Calculated values of the shear modulus and Fermi velocity for 13 crystals that contain gallium are summarized below. The calculations used LDA as implemented in GPAW.

```
crystal                shear modulus (GPa)  mean Fermi velocity (×10⁵ m/s)
VGaNi2 (Heusler)                      40.9                            2.32
VGa (P4/mmm)                          63.9                            4.12
GaRu (CsCl type)                     106.8                            5.11
TiGaCu2 (Heusler)                     54.0                            5.21
Ga2NiRu (P4/mmm)                      87.2                            5.49
ScGaCu2 (Heusler)                     48.4                            6.22
ScGaAg2 (Heusler)                     22.9                            6.49
Li3Ga (Fm-3m)                         19.4                            8.34
Li2GaAu (F-43m)                       33.7                           10.62
Ga2Pd (antifluorite)                  21.7                           11.20
AlGaAu (half-Heusler)                 31.0                           11.69
GaTe (rock salt)                      25.2                           11.85
ZnGaAu (half-Heusler)                 10.8                           12.36
```

The Fermi velocity and the shear modulus broadly move in opposite directions: a higher Fermi velocity usually goes with a lower shear modulus. Ga2NiRu runs against this trend. Its Fermi velocity is higher than that of VGaNi2 (5.49 ×10⁵ m/s against 2.32 ×10⁵ m/s), yet its shear modulus is higher (87.2 GPa against 40.9 GPa). The Fermi velocity hardly distinguishes GaRu from TiGaCu2, with 5.11 ×10⁵ m/s and 5.21 ×10⁵ m/s. Their shear moduli, however, are 106.8 GPa and 54.0 GPa. Among these crystals, GaRu has the highest shear modulus, 106.8 GPa, and ZnGaAu the lowest, 10.8 GPa.